The mean nearest-neighbour distance and surface energy of films that contain copper from calculation

Table 1 lists the mean nearest-neighbour distance and surface energy of 20 films that contain copper. I calculated all values with PET-MAD-S 1.6 in UPET 0.3.1.

\begin{tabular}{lrrrr}
\hline
crystal & crystal structure & film & mean nearest-neighbour distance (Å) & surface energy (J/m²) \\
\hline
Cu3Pt2(10-11) & R-3m & 4.6 Å & 2.4607 & 1.972 \\
ZnCu4(110) & I4/m & 8.2 Å & 2.4593 & 1.924 \\
AlCu(11-20) & WC type & 8.3 Å & 2.4825 & 1.335 \\
Al2Cu(100) & C2/m & 15.9 Å & 2.5699 & 1.291 \\
Al5Cu3Ru2(100) & C2/m & 12.1 Å & 2.4771 & 2.298 \\
Al6Cu2Ru(10-10) & P-3m1 & 7.1 Å & 2.4292 & 1.633 \\
CuAu(010) & C2/m & 13.7 Å & 2.6342 & 1.319 \\
AlCuS2(110) & I-42d & 5.7 Å & 2.2091 & 0.588 \\
AlCu3(001) & Pmmn & 4.6 Å & 2.4876 & 1.586 \\
NaCu4Sb2(11-20) & R-3m & 8.6 Å & 2.5939 & 0.702 \\
Cu2GeSe3(010) & Cc & 11.8 Å & 2.3692 & 0.393 \\
Li2AlCuAs2(11-20) & R3m & 8.3 Å & 2.4615 & 0.589 \\
CuAsS(001) & Pnma & 10.7 Å & 2.2223 & 1.098 \\
Mg3Cu5(010) & Amm2 & 12.0 Å & 2.5429 & 1.459 \\
Al2CuPt(001) & P2\_1 & 9.6 Å & 2.4992 & 1.431 \\
LiCu3(100) & I4/mmm & 5.5 Å & 2.4508 & 1.364 \\
CuSi2P3(11-20) & P3m1 & 3.7 Å & 2.1688 & 0.528 \\
ZnCuAgPt(110) & Pmm2 & 4.5 Å & 2.5819 & 1.139 \\
Al6CuRu2(100) & C2/m & 8.4 Å & 2.5596 & 1.560 \\
CuBiSCl2(100) & Cmcm & 8.0 Å & 2.4710 & 0.292 \\
\hline
\end{tabular}

I find the highest surface energy for Al5Cu3Ru2(100) (2.298 J/m²) and the lowest surface energy for CuBiSCl2(100) (0.292 J/m²). Across this set, the mean nearest-neighbour distance does not follow the surface energy in any clear way.